# Density, bulk modulus and shear modulus in crystals of four elements

Calculations with MACE-MPA-0 in MACE 0.3.16 gave the density, bulk modulus and shear modulus of 8 crystals of four elements. The table shows the results. The mean atomic mass comes from the chemical formula, not from the calculations.

| crystal | structure | density (g/cm³) | mean atomic mass (u) | bulk modulus (GPa) | shear modulus (GPa) |
|---|---|---|---|---|---|
| Ca2CuAsO4 | P4/mmm | 4.433 | 35 | 98.5 | 43.71 |
| ZrTiVN3 | Imm2 | 6.252 | 39 | 236.0 | 95.76 |
| TaNb3Ga4O16 | I-42m | 5.435 | 41 | 167.7 | 49.84 |
| MgMnRh4O8 | F-43m | 6.248 | 44 | 165.3 | 35.93 |
| CrAlCuSb | P2_1 | 6.711 | 66 | 71.8 | 19.10 |
| Ta2Nb4C3N3 | Pc | 9.906 | 68 | 323.4 | 111.80 |
| Pd3RuSi2Ge2 | Pm | 8.463 | 78 | 137.5 | 58.08 |
| Eu2Al5GaPt2 | Amm2 | 7.427 | 90 | 76.8 | 37.70 |

The bulk modulus is highest for Ta2Nb4C3N3, at 323.4 GPa. It is lowest for CrAlCuSb, at 71.8 GPa. In most cases, a higher shear modulus comes with a higher bulk modulus. An exception is Ca2CuAsO4. Its shear modulus of 43.71 GPa is higher than the 35.93 GPa of MgMnRh4O8. Its bulk modulus of 98.5 GPa is lower than the 165.3 GPa of MgMnRh4O8.

Calculations of this kind cannot tell whether each crystal can be made. Some of them are known only on paper.